**Values of band gap and Young's modulus across crystals that contain sulfur**

For this entry we calculated the band gap and Young's modulus of 16 crystals that contain sulfur, using PBE as implemented in GPAW 26.7.0.

| crystal | band gap (eV) | Young's modulus (GPa) |
|---|---|---|
| MgS (zinc blende) | 3.39 | 53 |
| MgS (wurtzite) | 3.38 | 52 |
| Li2AlBS4 (I-4) | 3.14 | 73 |
| SrS (rock salt) | 2.55 | 79 |
| Na3Li4AgS4 (P-43m) | 2.24 | 36 |
| LiAl5S8 (F-43m) | 2.20 | 97 |
| Ba4Se3S (Pm-3m) | 2.01 | 56 |
| Rb4SeS4 (P-43m) | 1.47 | 16 |
| CdZnS2 (P-4m2) | 1.35 | 64 |
| LiCuAgTeS3I (P1) | 1.04 | 26 |
| KSbS2 (R-3m) | 0.95 | 60 |
| MnS (R-3m) | 0.70 | 105 |
| Cd4Te3S (P-43m) | 0.50 | 38 |
| Zn4SO3 (P-43m) | 0.42 | 102 |
| CuS (zinc blende) | 0.00 | 48 |
| Cd3TeSeS (P3m1) | 0.00 | 39 |

Of all the entries, MnS has the highest Young's modulus, at 105 GPa, and Rb4SeS4 has the lowest, at 16 GPa. As far as this table goes, the Young's modulus and the band gap are not related in any obvious way. The 3 crystals that contain tellurium have a mean Young's modulus of 34 GPa. The others average 65 GPa.